### A comparison of density and volume per atom for crystals of space group Pmm2 that contain iridium

For this report, the density and volume per atom of 9 crystals of space group Pmm2 that contain iridium were calculated with r2SCAN using the unnamed code, and the results are collected in the following table. While the other values come from the calculations, the mean atomic mass is fixed by the formula of each crystal.

| crystal | mean atomic mass (u) | density (g/cm³) | volume per atom (Å³) |
|---|---|---|---|
| CoPtIrRuSi8 | 64 | 7.36 | 14.51 |
| PtIr2RuSi8 | 75 | 8.19 | 15.30 |
| IrRu11 | 109 | 13.32 | 13.54 |
| CuIrMo2 | 112 | 13.07 | 14.21 |
| Ni3Ir5Ge4 | 119 | 14.57 | 13.56 |
| Ir2SiGe | 121 | 14.17 | 14.21 |
| CuIrWMo | 134 | 15.56 | 14.29 |
| AgIrWMo | 145 | 15.70 | 15.33 |
| RhIr5 | 177 | 20.77 | 14.18 |

Of all the crystals in the table, AgIrWMo has the largest volume per atom at 15.33 Å³, while IrRu11 has the smallest volume per atom at 13.54 Å³. Comparing the volume per atom with the density, no clear relation between the two can be seen for these crystals. Density can be calculated by dividing the mean atomic mass by the volume per atom. If the mass is given in u and the volume in Å³, a factor of 1.6605 converts the quotient to g/cm³.